## Calculated effective electron mass and minimum direct gap of crystals of three elements

This table brings together 8 crystals of three elements and reports their effective electron mass and minimum direct gap, which we compute with PBEsol+D3(BJ) in SIESTA. We take the geometries from an earlier relaxation with LDA. The mean atomic mass does not come from the calculations but follows directly from the formula.

```
crystal   structure  electron mass (mₑ)  mean atomic mass (u)  minimum direct gap (eV)
Si2CO6           C2                0.60                 18.24                     6.53
Si2SnO6          C2                0.55                 30.10                     3.62
Si2GeO6          C2                0.54                 24.98                     4.94
AlGa4P5         R3m                0.38                 46.07                     1.85
K2SeBr6       Fm-3m                0.25                 70.73                     1.66
AlGa4N5         R3m                0.19                 37.59                     2.29
AlGa4As5        R3m                0.05                 68.05                     0.92
AlGa4Sb5        R3m                0.03                 91.47                     0.39
```

The minimum direct gap and the effective electron mass mostly rise together in this table. One exception involves Si2GeO6 and Si2SnO6. Although Si2GeO6 has the larger minimum direct gap, with 4.94 eV against 3.62 eV, its effective electron mass of 0.54 mₑ is smaller than that of Si2SnO6, 0.55 mₑ.

Of the crystals in the table, 3 contain oxygen. Their mean effective electron mass is 0.56 mₑ, against 0.18 mₑ for the remainder. Si2CO6 has the largest effective electron mass in the table, 0.60 mₑ, and AlGa4Sb5 the smallest, 0.03 mₑ. The effective electron mass shows no steady trend as one element descends its group: AlGa4N5 0.19 mₑ, AlGa4P5 0.38 mₑ, AlGa4As5 0.05 mₑ, AlGa4Sb5 0.03 mₑ.